Volume per atom and Poisson's ratio of crystals of space group Imma

This table covers 7 crystals of space group Imma. It shows the volume per atom and Poisson's ratio of each. The values were computed with PET-OMat-S, using UPET 0.3.1.

```json
[
  {"crystal": "AlPtPb", "volume per atom (Å³)": 20.1, "Poisson's ratio": 0.40},
  {"crystal": "CeFeRu", "volume per atom (Å³)": 17.0, "Poisson's ratio": 0.41},
  {"crystal": "HfCoNi", "volume per atom (Å³)": 13.6, "Poisson's ratio": 0.31},
  {"crystal": "ZnGeH6", "volume per atom (Å³)": 12.8, "Poisson's ratio": 0.23},
  {"crystal": "TiTaMo", "volume per atom (Å³)": 17.0, "Poisson's ratio": 0.35},
  {"crystal": "CeCrRu", "volume per atom (Å³)": 17.2, "Poisson's ratio": 0.43},
  {"crystal": "ZnSiH6", "volume per atom (Å³)": 12.1, "Poisson's ratio": 0.23}
]
```

TiTaMo has a volume per atom of 17.0 Å³, and CeCrRu one of 17.2 Å³. These are nearly equal. The Poisson's ratio is 0.35 for TiTaMo but 0.43 for CeCrRu. The Poisson's ratio mostly grows with the volume per atom. A few crystals may break this pattern. Compare AlPtPb with CeFeRu. The volume per atom is larger for AlPtPb, at 20.1 Å³ against 17.0 Å³. The Poisson's ratio of AlPtPb, 0.40, is nevertheless lower than that of CeFeRu, 0.41.